# Calculated band gaps for crystals that contain tellurium

This page collects the calculated band gaps of 13 crystals that contain tellurium, obtained with PBEsol in GPAW. The structures were relaxed beforehand with HSE06, a different method. Unlike the other columns, the mean atomic mass is taken from the formula.

```
crystal        structure  mean atomic mass (u)  band gap (eV)
AlCuTe2           Pmn2_1                  86.4           0.00
In2CuAgTe2Se2         C2                 101.8           0.00
Bi2TeO2           I4/mmm                 115.5           0.00
Ga2In2Te5S            Cm                 103.9           0.00
AlCuTe2            P-4m2                  86.4           0.62
AlCuTe2            I-42d                  86.4           1.03
SrMnTeO6            P312                  40.7           1.18
In6TeSe2S12         I4/m                  64.7           1.33
In2TeS4             I4/m                  69.4           1.41
ZnBeTeSe            Pmm2                  70.2           1.43
ZnBeTeSe            Ima2                  70.2           1.47
ZnBeTeSe          P222_1                  70.2           1.53
GaBiTeO6            P312                  55.8           2.29
```

Of the crystals, 4 contain copper. Their mean band gap is 0.41 eV, against 1.18 eV for the others. In most cases, a crystal with a larger band gap has a lower mean atomic mass. ZnBeTeSe (P222_1) and SrMnTeO6 are an exception. With 1.53 eV against 1.18 eV, ZnBeTeSe (P222_1) has the larger band gap, yet its mean atomic mass of 70.2 u is higher than the 40.7 u of SrMnTeO6. A further exception: with 1.47 eV against 1.33 eV, ZnBeTeSe (Ima2) has a larger band gap than In6TeSe2S12, yet a higher mean atomic mass (70.2 u against 64.7 u).

Whether every one of these crystals can actually be made is not settled by such calculations. Some exist only on paper.